The table below lists the volume per atom and estimated Vickers hardness of 6 crystals of space group Imm2, all calculated with SevenNet-0+D3(BJ) in SevenNet 0.13.0.

```
crystal	volume per atom (Å³)	estimated Vickers hardness (GPa)
Al2InP3	21.81	4.76
Al2Ga2InP5	21.14	4.22
Al2InAs3	24.48	3.72
Al5Sb4As	27.67	2.93
Al2InSb3	31.03	2.19
In5Sb4As	33.64	1.77
```

The estimated Vickers hardness and the volume per atom broadly move in opposite directions: the crystals with a higher estimated Vickers hardness are, for the most part, those with a smaller volume per atom. Compare Al2InP3 with Al2Ga2InP5: Al2InP3 has the higher estimated Vickers hardness, 4.76 GPa as against 4.22 GPa, and yet its volume per atom (21.81 Å³) is larger than that of Al2Ga2InP5 (21.14 Å³). Going down the group, the volume per atom increases without a break: Al2InP3 21.81 Å³, Al2InAs3 24.48 Å³, Al2InSb3 31.03 Å³. Splitting the table, the mean volume per atom is 30.78 Å³ for the 3 crystals that contain antimony and 22.48 Å³ for the remaining ones. Of all the crystals listed, In5Sb4As has the largest volume per atom (33.64 Å³) and Al2Ga2InP5 the smallest (21.14 Å³).